Table of gap between filled and empty levels and change in volume per atom for silver-doped crystals that contain hydrogen

This table collects calculated gap between filled and empty levels and change in volume per atom for 6 silver-doped crystals that contain hydrogen. All values come from PBEsol calculations carried out in VASP.

```
crystal	crystal structure	defect	gap between filled and empty levels (eV)	change in volume (%)
RbNaH2O2	Pm	Ag-doped, cell of 36 atoms	2.54	-5.2
Na2LiAlH6	Fm-3m	Ag-doped, cell of 40 atoms	0.98	3.1
Mg4H7F	Amm2	Ag-doped, cell of 24 atoms	0.09	2.8
SrH2	fluorite	Ag-doped, cell of 48 atoms	0.00	-0.7
CdHClO	P6_3mc	Ag-doped, cell of 32 atoms	0.00	-0.5
Li2PtH4	I4/mmm	Ag-doped, cell of 28 atoms	0.00	-0.1
```

Sorting the crystals by gap between filled and empty levels leaves the change in volume per atom without any clear pattern.